Films that contain potassium: ionisation energy, electron affinity and minimum direct gap

Listed here are 8 films that contain potassium together with their ionisation energy, electron affinity and minimum direct gap, each value having been calculated at the HSE06@PBE level in GPAW. Before the calculations, the structures were relaxed with PBEsol.

```json
[
  {"crystal": "Cs2RbKS6(010)", "crystal structure": "Cm", "film": "11.4 Å", "ionisation energy (eV)": 5.1, "electron affinity (eV)": 2.6, "minimum direct gap (eV)": 2.5},
  {"crystal": "K2MgH2F2(001)", "crystal structure": "I4/mmm", "film": "13.3 Å", "ionisation energy (eV)": 5.1, "electron affinity (eV)": 0.7, "minimum direct gap (eV)": 4.7},
  {"crystal": "KAgO2(010)", "crystal structure": "P2_1/c", "film": "3.7 Å", "ionisation energy (eV)": 5.3, "electron affinity (eV)": 2.3, "minimum direct gap (eV)": 3.3},
  {"crystal": "K3Ag2Bi5S10(11-20)", "crystal structure": "–", "film": "10 Å, Ag at the surface", "ionisation energy (eV)": 5.7, "electron affinity (eV)": 4.3, "minimum direct gap (eV)": 1.5},
  {"crystal": "KCSN(010)", "crystal structure": "–", "film": "13 Å, S at the surface", "ionisation energy (eV)": 6.6, "electron affinity (eV)": 1.4, "minimum direct gap (eV)": 5.4},
  {"crystal": "K3S2Cl3O7(010)", "crystal structure": "–", "film": "8 Å, S at the surface", "ionisation energy (eV)": 7.0, "electron affinity (eV)": 2.3, "minimum direct gap (eV)": 4.7},
  {"crystal": "KNaF2(11-20)", "crystal structure": "R-3m", "film": "5.2 Å", "ionisation energy (eV)": 7.5, "electron affinity (eV)": 1.0, "minimum direct gap (eV)": 6.5},
  {"crystal": "KF(001)", "crystal structure": "rock salt", "film": "15.9 Å", "ionisation energy (eV)": 7.8, "electron affinity (eV)": 0.6, "minimum direct gap (eV)": 7.2}
]
```

A higher ionisation energy is usually accompanied by a larger minimum direct gap in this table. Not every pair follows the trend. K3Ag2Bi5S10(11-20), whose ionisation energy is higher than that of K2MgH2F2(001) (5.7 eV versus 5.1 eV), has a minimum direct gap of 1.5 eV, which is smaller than the 4.7 eV found for K2MgH2F2(001).